SevenNet-0 calculations in SevenNet gave the formation energy and mean nearest-neighbour distance listed here for 12 crystals of three elements. Unlike the other columns, the mean atomic mass is taken from the formula.

| crystal | structure | mean atomic mass (u) | formation energy (eV/atom) | mean nearest-neighbour distance (Å) |
|---|---|---|---|---|
| Al7GaN8 | Pmm2 | 23 | -1.33 | 1.9066 |
| Al3InO6 | C2/m | 29 | -2.60 | 1.8449 |
| Na5In3O4 | I4/mmm | 44 | -0.99 | 2.2963 |
| Cs2GeF6 | Fm-3m | 50 | -2.75 | 2.1599 |
| Zn3CdS4 | Amm2 | 55 | -0.71 | 2.3711 |
| HfNbO4 | P-42_1m | 56 | -2.96 | 2.0651 |
| YFeNi4 | P-6m2 | 63 | -0.27 | 2.4992 |
| ZrTiSe4 | P-4m2 | 76 | -1.04 | 2.7109 |
| MgGaAu | P-62m | 97 | -0.30 | 2.7312 |
| MnFeSn4 | I422 | 98 | -0.02 | 2.7573 |
| In8Ag3Au | Pm-3m | 120 | -0.10 | 2.9069 |
| SmCdPd | P-62m | 123 | -0.69 | 2.9259 |

- Where the mean nearest-neighbour distance is larger, the formation energy is usually higher too.
- Cs2GeF6 and Al7GaN8 are an exception. With 2.1599 Å against 1.9066 Å, Cs2GeF6 has the larger mean nearest-neighbour distance, yet its formation energy of -2.75 eV/atom is lower than the -1.33 eV/atom of Al7GaN8.
- A further exception: with 2.0651 Å against 1.8449 Å, HfNbO4 has a larger mean nearest-neighbour distance than Al3InO6, yet a lower formation energy (-2.96 eV/atom against -2.60 eV/atom).
- Averaged over the 3 crystals that contain oxygen, the formation energy is -2.18 eV/atom. For the others it is -0.80 eV/atom.
- At -0.02 eV/atom, the formation energy of MnFeSn4 is the highest in the table. At -2.96 eV/atom, that of HfNbO4 is the lowest.